### Films that contain titanium: ionisation energy and band gap

Below are 9 films that contain titanium. For each, ionisation energy and band gap were calculated with PBEsol, using Quantum ESPRESSO.

```
crystal           crystal structure                    film  ionisation energy (eV)  band gap (eV)
KTiSe2(11-20)                   R3m                   3.7 Å                    3.51          0.252
Sr2TiO4(001)                 I4/mmm                  18.8 Å                    4.09          2.015
HfTiO4(001)                    P2_1                  15.1 Å                    4.41          2.621
BaTiAg2Se4(010)                I222                   7.5 Å                    5.63          1.283
La2MgTiO6(11-20)                R-3                   5.6 Å                    5.83          3.459
Hf3Ti2O10(100)                    –  9 Å, Ti at the surface                    5.89          1.562
TiO2(001)                      C2/m                  18.8 Å                    6.96          2.539
Ti2GeO6(001)                     C2                  17.8 Å                    7.06          3.455
ZrTiO4(010)                      Pc                   9.9 Å                    7.58          3.610
```

Where the band gap is larger, the ionisation energy is mostly higher too. HfTiO4(001) and Hf3Ti2O10(100) break the trend. The band gap is larger for HfTiO4(001) (2.621 eV) than for Hf3Ti2O10(100) (1.562 eV). The ionisation energy is lower for HfTiO4(001) (4.41 eV) than for Hf3Ti2O10(100) (5.89 eV). The ionisation energy is highest for ZrTiO4(010) (7.58 eV) and lowest for KTiSe2(11-20) (3.51 eV).